The table below holds the bulk modulus, longitudinal speed of sound, Young's modulus and Debye temperature for 10 crystals that contain oxygen. All values are computed with MACE-MPA-0 in MACE.

```json
[
  {"crystal": "TaGaO4", "structure": "Pmc2_1", "bulk modulus (GPa)": 79, "longitudinal speed of sound (km/s)": 4.5, "Young's modulus (GPa)": 110.88, "elastic Debye temperature (K)": 359},
  {"crystal": "Yb4SO3", "structure": "Pm-3m", "bulk modulus (GPa)": 102, "longitudinal speed of sound (km/s)": 4.0, "Young's modulus (GPa)": 122.30, "elastic Debye temperature (K)": 285},
  {"crystal": "NaLiIr2O4", "structure": "P2/m", "bulk modulus (GPa)": 111, "longitudinal speed of sound (km/s)": 4.3, "Young's modulus (GPa)": 111.93, "elastic Debye temperature (K)": 323},
  {"crystal": "Sc2NbO5", "structure": "Cmc2_1", "bulk modulus (GPa)": 147, "longitudinal speed of sound (km/s)": 7.3, "Young's modulus (GPa)": 137.46, "elastic Debye temperature (K)": 499},
  {"crystal": "NaLiTa2O6", "structure": "R32", "bulk modulus (GPa)": 140, "longitudinal speed of sound (km/s)": 6.0, "Young's modulus (GPa)": 213.84, "elastic Debye temperature (K)": 512},
  {"crystal": "SrAgO2", "structure": "P4/mmm", "bulk modulus (GPa)": 82, "longitudinal speed of sound (km/s)": 4.7, "Young's modulus (GPa)": 104.93, "elastic Debye temperature (K)": 344},
  {"crystal": "ZrHfSnO6", "structure": "P3m1", "bulk modulus (GPa)": 242, "longitudinal speed of sound (km/s)": 6.8, "Young's modulus (GPa)": 250.36, "elastic Debye temperature (K)": 512},
  {"crystal": "Na2ZnSiO4", "structure": "C222_1", "bulk modulus (GPa)": 69, "longitudinal speed of sound (km/s)": 5.7, "Young's modulus (GPa)": 68.83, "elastic Debye temperature (K)": 402},
  {"crystal": "SrNbO3", "structure": "cubic perovskite", "bulk modulus (GPa)": 172, "longitudinal speed of sound (km/s)": 7.0, "Young's modulus (GPa)": 198.19, "elastic Debye temperature (K)": 514},
  {"crystal": "NaLiIr2O6", "structure": "R3", "bulk modulus (GPa)": 155, "longitudinal speed of sound (km/s)": 5.4, "Young's modulus (GPa)": 154.92, "elastic Debye temperature (K)": 410}
]
```

As a rule, the Young's modulus is higher where the bulk modulus is higher, though not in every case. NaLiIr2O6 has a higher bulk modulus than NaLiTa2O6 (155 GPa against 140 GPa), yet its Young's modulus is lower (154.92 GPa against 213.84 GPa). The Young's modulus ranges from 68.83 GPa for Na2ZnSiO4 up to 250.36 GPa for ZrHfSnO6.